Band gap and minimum optical phonon frequency for a set of crystals of four elements

I run LDA calculations in SIESTA for 8 crystals of four elements, and the table shows the resulting band gap and minimum optical phonon frequency.

```
crystal      structure  band gap (eV)  min. optical phonon at Γ (cm⁻¹)
ReMoSe2S2         P3m1            0.0                               33
LiAlPtSn         F-43m            0.0                              125
InAg5SnSb         Pmm2            0.0                               48
W2Te2SeS          P3m1            0.2                               29
Cu2ZnSnS4          I-4            0.3                               77
AlIn2SbP2        I-4m2            0.5                               44
AlInAsP           Pmm2            1.1                               79
Al3AgAs2Se2      P-4m2            1.1                               34
```

Here the minimum optical phonon frequency and the band gap seem unrelated, at least in any way the table makes clear. The mean band gap is 0.7 eV among the crystals that contain aluminium (there are 4) and 0.1 eV among the others.

Calculations with LDA usually give band gaps that are smaller than measured.